This table collects the calculated elastic constant C44 and transverse speed of sound of 6 crystals that contain silver. All values come from optB88-vdW calculations carried out in CP2K 2026.2.

| crystal | structure | C44 (GPa) | transverse speed of sound (km/s) |
|---|---|---|---|
| Sc2AgAu | Heusler | 46.4 | 2.036 |
| ScAg | CsCl type | 43.5 | 2.236 |
| AgAsN2 | I-42d | 48.4 | 2.475 |
| LaAg | CsCl type | 22.7 | 1.386 |
| LiAgCl2 | R3m | 3.8 | 1.109 |
| YAg | CsCl type | 35.0 | 2.074 |

The transverse speed of sound ranges from 1.109 km/s for LiAgCl2 to 2.475 km/s for AgAsN2. There is a general tendency for a higher transverse speed of sound to be accompanied by a higher elastic constant C44. The tendency does not hold for ScAg and Sc2AgAu. Here the crystal with the higher transverse speed of sound, ScAg (2.236 km/s against 2.036 km/s), has the lower elastic constant C44 (43.5 GPa against 46.4 GPa). In the series ScAg 2.236 km/s, YAg 2.074 km/s, LaAg 1.386 km/s, the transverse speed of sound falls at each step down the group.